**A table of formation energy, density and lattice parameter a for crystals of space group P-43m that contain iodine**

This table summarizes formation energy, density and lattice parameter a of 6 crystals of space group P-43m that contain iodine, as computed at the PBEsol level with Quantum ESPRESSO.

```
crystal  formation energy (eV/atom)  density (g/cm³)  a (Å)
Cu3AgI4                      -0.286            6.010  6.062
Cu4I3Br                      -0.281            5.937  5.847
Cu4I3Cl                      -0.288            5.762  5.781
Cu4IBr3                      -0.305            5.621  5.681
Cu4ICl3                      -0.360            5.000  5.450
Na3LiI4                      -1.337            2.981  6.876
```

A higher density mostly goes with a higher formation energy, though not in every case. An exception is Cu3AgI4, whose density of 6.010 g/cm³ exceeds that of Cu4I3Br (5.937 g/cm³), yet whose formation energy (-0.286 eV/atom) is lower than that of Cu4I3Br (-0.281 eV/atom). Across the set, formation energy spans -1.337 eV/atom (Na3LiI4) to -0.281 eV/atom (Cu4I3Br).